## Crystals that contain gallium: transverse speed of sound and formation energy

This file covers 9 crystals that contain gallium. Their transverse speed of sound and formation energy are results of calculations with PBEsol in VASP, not measured values.

| crystal | structure | transverse speed of sound (km/s) | formation energy (eV/atom) |
|---|---|---|---|
| Ta3GaRu2 | P4/mmm | 2.285 | -0.225 |
| Ga3SbAs2 | Imm2 | 2.645 | -0.232 |
| Ga2InAs3 | P3m1 | 2.527 | -0.249 |
| Ta3Ga2 | P4/mbm | 2.932 | -0.321 |
| Ga3InP4 | P-43m | 3.242 | -0.334 |
| Ca3Ga3GeSn2H3 | R3 | 2.749 | -0.448 |
| Al2GaP3 | Imm2 | 4.038 | -0.514 |
| Y2ScGaN4 | C2/m | 3.954 | -1.386 |
| AlGa2Cu3O6 | C2/m | 3.393 | -1.652 |

Across the table, the transverse speed of sound mostly falls as the formation energy rises, though not in every case. The tendency does not hold for Al2GaP3 and AlGa2Cu3O6. Although the formation energy of Al2GaP3 is higher (-0.514 eV/atom compared with -1.652 eV/atom), its transverse speed of sound, 4.038 km/s, is higher than that of AlGa2Cu3O6, 3.393 km/s. Of the crystals listed, Ta3GaRu2 has the highest formation energy (-0.225 eV/atom) and AlGa2Cu3O6 the lowest (-1.652 eV/atom).